Here are 7 crystals of space group R-3m that contain oxygen with their volume per atom, band gap and lattice parameter c. None of these numbers were measured. They come from PBEsol+U calculations run in Quantum ESPRESSO.

```
crystal  volume per atom (Å³)  band gap (eV)   c (Å)
ScAgO2                   13.5           2.16  18.445
ScAuO2                   13.5           1.81  18.189
InCuO2                   13.7           0.68  17.423
GaCuO2                   11.1           1.30  17.232
CuScO2                   12.7           2.82  17.080
LiScO2                   12.3           3.79  16.907
LiCrO2                    8.9           2.45  14.275
```

The volume per atom and the lattice parameter c tend to rise together. Where the volume per atom is larger, the lattice parameter c is usually larger too. The tendency does not hold for InCuO2 and ScAgO2. With 13.7 Å³ against 13.5 Å³, InCuO2 has the larger volume per atom, but with 17.423 Å against 18.445 Å, its lattice parameter c is smaller.